# Results for crystals that contain caesium: band gaps

For 14 crystals that contain caesium we compute the band gaps with PBEsol+D3 in GPAW. The table gives the values. A relaxation with PBEsol precedes these calculations and fixes the structures. We compute the mean atomic mass from the formula rather than from the simulations.

<table>
<tr><th>crystal</th><th>structure</th><th>mean atomic mass (u)</th><th>band gap (eV)</th></tr>
<tr><td>CsKAgBiI6</td><td>F-43m</td><td>125.0</td><td>0.61</td></tr>
<tr><td>CsKAgBiI5Br</td><td>Imm2</td><td>120.3</td><td>0.66</td></tr>
<tr><td>CsKAgBiI4Br2</td><td>I-4m2</td><td>115.6</td><td>0.73</td></tr>
<tr><td>CsKAgBiI2Br4</td><td>I-4m2</td><td>106.2</td><td>0.83</td></tr>
<tr><td>CsKAgBiBr6</td><td>F-43m</td><td>96.8</td><td>1.05</td></tr>
<tr><td>CsPbI2Br</td><td>P4/mmm</td><td>134.8</td><td>1.14</td></tr>
<tr><td>CsPbIBrCl</td><td>Pmmm</td><td>116.5</td><td>1.22</td></tr>
<tr><td>Cs2Pb2Br3Cl3</td><td>Pmmm</td><td>102.6</td><td>1.44</td></tr>
<tr><td>CsPbBrCl2</td><td>P4/mmm</td><td>98.2</td><td>1.46</td></tr>
<tr><td>Cs2Pb2Br3Cl3</td><td>P-4m2</td><td>102.6</td><td>1.55</td></tr>
<tr><td>Cs2PbO3</td><td>Cmc2_1</td><td>86.8</td><td>1.62</td></tr>
<tr><td>Cs2Pb2Br3Cl3</td><td>P4mm</td><td>102.6</td><td>1.67</td></tr>
<tr><td>Cs2InAgF6</td><td>Fm-3m</td><td>60.2</td><td>1.86</td></tr>
<tr><td>CsCuH2O2</td><td>C2</td><td>38.4</td><td>2.36</td></tr>
</table>

The band gap spans from 0.61 eV for CsKAgBiI6 to 2.36 eV for CsCuH2O2. The table shows a tendency for the mean atomic mass to decrease as the band gap increases. CsPbI2Br departs from this tendency. Its band gap is larger than that of CsKAgBiI4Br2 (1.14 eV against 0.73 eV), but its mean atomic mass is higher (134.8 u against 115.6 u).